Effective electron mass and band gap across crystals that contain oxygen

The table below lists the effective electron mass and band gap of 13 crystals that contain oxygen, calculated with GLLB-SC in GPAW 26.7.0. Before these calculations, each structure was relaxed with HSE06. The mean atomic mass in the table is not a calculated result but follows directly from the chemical formula.

```
crystal         structure  electron mass (mₑ)  mean atomic mass (u)  band gap (eV)
SrHfO3             I4/mcm                 0.7                 62.82           7.18
SiO2               C222_1                 0.6                 20.03          10.11
BeO              P4_2/mnm                 0.6                 12.51          11.02
KTaO3    cubic perovskite                 0.5                 53.61           4.46
KTlO                 C2/m                 0.5                 86.49           2.91
CaSi2O5              C2/c                 0.5                 22.03           8.65
MgSiO3                R-3                 0.4                 20.08          10.02
GaCuO2               R-3m                 0.4                 41.32           2.09
CaSn2O5              C2/c                 0.4                 44.69           4.05
TiZnO3             I4/mcm                 0.4                 32.25           3.38
GaAgO2               R-3m                 0.3                 52.40           1.60
ZnGeO3                R-3                 0.3                 37.20           4.55
ZnSnO3                R3c                 0.2                 46.42           3.25
```

The band gap and the mean atomic mass largely move against each other, and a lower mean atomic mass is found mostly among the crystals whose band gap is larger. Not every pair follows it, however. For SrHfO3 the band gap is 7.18 eV and for GaCuO2 it is 2.09 eV, so SrHfO3 has the larger band gap, but its mean atomic mass of 62.82 u is higher than the 41.32 u found for GaCuO2.

A mean band gap of 9.59 eV is found for the 3 crystals that contain silicon, compared with 4.45 eV for all other entries. No crystal here exceeds BeO in band gap, and none falls below GaAgO2, whose value of 1.60 eV compares with 11.02 eV for BeO.